For 12 antimony-doped crystals, VASP calculations at the PBEsol level give the distance to the site's neighbours, substitution energy and change in volume per atom shown below.

| crystal | crystal structure | defect | mean distance to neighbours (Å) | substitution energy (eV) | change in volume (%) |
|---|---|---|---|---|---|
| Te2S | C2 | Sb-doped, cell of 24 atoms | 2.5530 | 0.0 | -1.2 |
| Pb3SeS2 | P-3m1 | Sb-doped, cell of 24 atoms | 2.8264 | 1.2 | -0.7 |
| AgBiTe2 | R-3m | Sb-doped, cell of 28 atoms | 2.9931 | 0.6 | -0.6 |
| Mg3Ag2Te4 | P-43m | Sb-doped, cell of 36 atoms | 2.7639 | 1.7 | -0.2 |
| InSnBrO3 | Pmmm | Sb-doped, cell of 24 atoms | 2.0841 | 0.2 | 0.4 |
| Hf2Sn2TeS7 | Cm | Sb-doped, cell of 24 atoms | 2.6102 | 3.8 | 1.0 |
| Cd4TeSeS2 | Pmm2 | Sb-doped, cell of 32 atoms | 2.7389 | 2.2 | 1.1 |
| Mg2Zn2SeS3 | P3m1 | Sb-doped, +1.6% biaxial strain in the (0001) plane, cell of 32 atoms | 2.5724 | 2.4 | 1.3 |
| GaIn2As3 | P3m1 | Sb-doped, cell of 36 atoms | 2.7647 | 0.5 | 1.3 |
| Al3Pd4Ge | R3 | Sb-doped, cell of 32 atoms | 2.6878 | 0.9 | 1.7 |
| Si3Sn | R3m | Sb-doped, cell of 28 atoms | 2.7125 | 0.4 | 1.9 |
| YRu2Si2 | I4/mmm | Sb-doped, cell of 25 atoms | 2.5463 | 1.3 | 2.5 |

Of all entries, Sb-doped Hf2Sn2TeS7 has the highest substitution energy (3.8 eV) and Sb-doped Te2S the lowest (0.0 eV). In this table, change in volume per atom and substitution energy show no clear relation.